For 15 crystals that contain arsenic we calculated the effective hole masses with GLLB-SC, using GPAW 26.7.0. The results are collected in the table below. The geometries were taken from earlier relaxations performed with PBEsol. The mean atomic mass is not a calculated quantity but follows directly from the chemical formula.

| crystal | structure | mean atomic mass (u) | hole mass (mₑ) |
|---|---|---|---|
| GaAs | zinc blende | 72.3 | 0.10 |
| In2AsP | P3m1 | 83.9 | 0.11 |
| GaAs | wurtzite | 72.3 | 0.13 |
| AlInAs2 | I-42d | 72.9 | 0.19 |
| Ga3AsP2 | P3m1 | 57.7 | 0.20 |
| ZnSiAs2 | I-42d | 60.8 | 0.21 |
| GaAlAs2 | P3m1 | 61.6 | 0.21 |
| AlBAs2 | R3m | 46.9 | 0.24 |
| Al3Ga3As4P2 | P3m1 | 54.3 | 0.24 |
| Al4Ga4AsP7 | P3m1 | 42.4 | 0.31 |
| Mg3AsP | P3m1 | 35.8 | 0.32 |
| B3AsN2 | I-4m2 | 22.6 | 0.40 |
| Li3As | P6/mmm | 23.9 | 0.66 |
| Mg3AsH3 | Pm-3m | 21.6 | 0.76 |
| K2GeAs2 | Ibam | 60.1 | 1.25 |

In general, the effective hole mass tends to be smaller where the mean atomic mass is higher. This tendency is not without exceptions. K2GeAs2 has a higher mean atomic mass than Al4Ga4AsP7 (60.1 u against 42.4 u), yet its effective hole mass is larger (1.25 mₑ against 0.31 mₑ). With mean atomic masses of 60.8 u and 60.1 u, ZnSiAs2 and K2GeAs2 are nearly matched, but the effective hole mass of ZnSiAs2 is 0.21 mₑ and that of K2GeAs2 is 1.25 mₑ. Of the crystals considered, K2GeAs2 has the largest effective hole mass, at 1.25 mₑ, whereas GaAs (zinc blende), at 0.10 mₑ, has the smallest.